The distance to the site's neighbours and change in volume per atom of manganese-doped crystals

We collect here the distance to the site's neighbours and change in volume per atom of 6 manganese-doped crystals. PBE calculations in the unnamed code provide every value.

| crystal | crystal structure | defect | mean distance to neighbours (Å) | change in volume (%) |
|---|---|---|---|---|
| Li2ZnSeO | P4/mmm | Mn-doped, cell of 40 atoms | 2.0154 | 2.22 |
| GaCuSiO4 | Cc | Mn-doped, cell of 42 atoms | 2.0478 | 0.61 |
| AgI | zinc blende | Mn-doped, cell of 32 atoms | 2.7411 | −0.42 |
| RuS2 | Pnnm | Mn-doped, cell of 24 atoms | 2.3080 | −0.86 |
| RuP2 | Pnnm | Mn-doped, cell of 24 atoms | 2.3281 | −1.07 |
| GeSn | wurtzite | Mn-doped, cell of 36 atoms | 2.4962 | −1.44 |

The table shows a tendency for the change in volume per atom to decrease as the distance to the site's neighbours increases. Mn-doped AgI and Mn-doped RuP2 run against this trend: Mn-doped AgI has the larger distance to the site's neighbours (2.7411 Å against 2.3281 Å), yet its change in volume per atom is larger, −0.42 % against −1.07 %. Mn-doped Li2ZnSeO has the largest change in volume per atom in the table, 2.22 %, and Mn-doped GeSn the smallest, −1.44 %.